Using the unnamed code at the PBEsol level, the elastic constant C33, Fermi velocity and electron mean free path at 300 K were computed for 12 crystals of three elements, and the table below reports them.

| crystal | C33 (GPa) | mean Fermi velocity (×10⁵ m/s) | electron mean free path at 300 K (nm) |
|---|---|---|---|
| Al2PtMo (P4/mmm) | 202.83 | 3.61 | 6.72 |
| HfTiGe2 (P4/mmm) | 286.05 | 3.53 | 9.42 |
| AgPdSn2 (P-3m1) | 146.86 | 9.90 | 9.84 |
| Hf2PC (P-3m1) | 312.41 | 3.40 | 2.25 |
| TaAl2Cu (P4/mmm) | 259.97 | 6.50 | 21.32 |
| NiCu2Pt (I4/mmm) | 258.47 | 3.16 | 12.79 |
| V2GaC (R3m) | 343.03 | 3.26 | 8.54 |
| TiWGe (I4mm) | 375.75 | 3.45 | 4.58 |
| NbVMo2 (P4/mmm) | 400.62 | 6.84 | 13.44 |
| AlCu2Pt (P-3m1) | 308.39 | 6.05 | 15.29 |
| Rh2WMo (P4/mmm) | 517.98 | 7.16 | 13.15 |
| TiAgIr2 (P4/mmm) | 349.09 | 3.12 | 4.62 |

The elastic constant C33 gives little indication of the electron mean free path at 300 K here, since the two do not follow each other in any clear way. Of the crystals in the table, Rh2WMo has the highest elastic constant C33, at 517.98 GPa, and AgPdSn2 the lowest elastic constant C33, at 146.86 GPa. Although the elastic constant C33 of Hf2PC (312.41 GPa) is close to that of AlCu2Pt (308.39 GPa), their electron mean free path at 300 K differs clearly, at 2.25 nm against 15.29 nm.